**Elemental crystals: Fermi velocity and density of states at the Fermi level**

Below are 6 elemental crystals with their Fermi velocity and density of states at the Fermi level. The values come from calculations with PBE, run in Elk. The geometries used here were relaxed with another method, PBEsol.

| crystal | mean Fermi velocity (×10⁵ m/s) | DOS at the Fermi level (states/eV per atom) |
|---|---|---|
| As (Pm-3m) | 15.89 | 0.4 |
| Ge (Pm-3m) | 14.20 | 0.5 |
| Nb (fcc) | 5.24 | 1.5 |
| W (fcc) | 4.57 | 1.4 |
| Ti (fcc) | 3.60 | 1.6 |
| Ni (fcc) | 2.92 | 1.6 |

The largest value of the Fermi velocity is 15.89 ×10⁵ m/s, for As. The smallest is 2.92 ×10⁵ m/s, for Ni. Crystals with a higher Fermi velocity mostly have a lower density of states at the Fermi level. The tendency does not hold for Nb and W. The Fermi velocity of Nb is higher (5.24 ×10⁵ m/s, against 4.57 ×10⁵ m/s for W). Its density of states at the Fermi level is higher (1.5 states/eV per atom, against 1.4 states/eV per atom).